This table lists the densities of states near the Fermi level of 11 crystals that contain tin, calculated with RPBE in VASP. The geometries used here were obtained from an earlier relaxation with PBEsol. The column of mean atomic mass is computed from composition, not from the calculations.

| crystal | mean atomic mass (u) | DOS within 0.2 eV of the Fermi level (states/eV per atom) |
|---|---|---|
| In2Cu2SnSb (P-4m2) | 99.53 | 0.33 |
| NiCu2Ag3Sn2 (Amm2) | 93.35 | 0.41 |
| MnRh2Sn (Heusler) | 94.87 | 0.47 |
| SiGeSn (Ima2) | 73.14 | 0.08 |
| Ge3Sn (R3m) | 84.15 | 0.05 |
| InAu2Sn2Pb (R3m) | 158.90 | 0.36 |
| MgAu2Sn2Pb (R3m) | 143.81 | 0.42 |
| La2FeSnS6 (Fm-3m) | 64.47 | 0.63 |
| AuSn4 (Ccce) | 134.36 | 0.44 |
| Sn2P (I4_1/amd) | 89.46 | 0.37 |
| CuPdSn2 (Pnnm) | 101.85 | 0.34 |

Within the table, the density of states near the Fermi level is highest for La2FeSnS6, at 0.63 states/eV per atom, and lowest for Ge3Sn, at 0.05 states/eV per atom. These data do not suggest a clear dependence of the mean atomic mass on the density of states near the Fermi level.